**Crystals of space group C2: Debye temperature and maximum zone-centre phonon frequency without LO shift**

The table lists Debye temperature and maximum zone-centre phonon frequency without LO shift for 16 crystals of space group C2, calculated with PBEsol in VASP 6.6.1. Unlike the other values, the mean atomic mass is not computed. It is derived from the formula.

| crystal | elastic Debye temperature (K) | max. phonon at Γ, no LO shift (cm⁻¹) | mean atomic mass (u) |
|---|---|---|---|
| GeC3O8 | 723.7 | 1205.2 | 19.7 |
| Si2CO6 | 692.5 | 1165.7 | 18.2 |
| YScSi2O7 | 598.1 | 1053.5 | 27.5 |
| B3AsO6 | 502.2 | 1468.0 | 20.3 |
| Cu2B2SeS3 | 499.2 | 647.3 | 40.5 |
| LaYSi2O7 | 451.2 | 993.7 | 36.0 |
| Si2GeO6 | 448.1 | 1098.5 | 25.0 |
| TiGe2O6 | 274.6 | 944.5 | 32.1 |
| SiGeSn2O8 | 226.2 | 989.9 | 38.8 |
| Li2Ga2TeSe3 | 218.0 | 346.0 | 64.7 |
| Al2Au2SeS3 | 212.5 | 419.9 | 77.9 |
| Zr2HfO6 | 195.5 | 938.7 | 50.8 |
| HfTiSe2S2 | 142.3 | 406.9 | 74.7 |
| In3Cu5O4 | 134.7 | 659.1 | 60.5 |
| HfSnSe2S2 | 127.8 | 357.3 | 86.5 |
| BiSbTe2Se | 105.8 | 176.8 | 133.0 |

Debye temperature ranges from 105.8 K for BiSbTe2Se to 723.7 K for GeC3O8. In most cases, the higher the mean atomic mass, the lower the Debye temperature. Cu2B2SeS3 and TiGe2O6 depart from this. The mean atomic mass of Cu2B2SeS3 is higher (40.5 u against 32.1 u), but its Debye temperature is higher (499.2 K against 274.6 K). Crystals that contain hafnium (3 of them) average 155.2 K in Debye temperature. The remaining crystals average 391.3 K.